# Band gaps of crystals of four elements

The numbers below are calculated, not measured. They give band gaps for 9 crystals of four elements, from vdW-DF-cx runs in SIESTA. All crystal structures come from an earlier relaxation with HSE06. The mean atomic mass isn't a calculated result. It follows from the formula.

\begin{tabular}{lrr}
\hline
crystal & mean atomic mass (u) & band gap (eV) \\
\hline
SnPb4TeSe4 (R3m) & 139 & 0.358 \\
Rb2KNb3O9 (P3m1) & 42 & 2.605 \\
Ba2CuP2O8 (C2/m) & 41 & 0.000 \\
Zr2TiSiO8 (Cmm2) & 32 & 2.190 \\
Zr2HfTiO8 (Cmm2) & 45 & 2.607 \\
Ba2LaRuO6 (P-1) & 61 & 0.000 \\
Ba2LuRuO6 (Fm-3m) & 65 & 0.000 \\
Ga2CuAgSe4 (I-4) & 78 & 0.315 \\
Al2In2P3N (Pmm2) & 49 & 0.189 \\
\hline
\end{tabular}

In this set, band gap and mean atomic mass look unrelated. The 3 crystals that contain barium have a mean band gap of 0.000 eV. The others average 1.377 eV.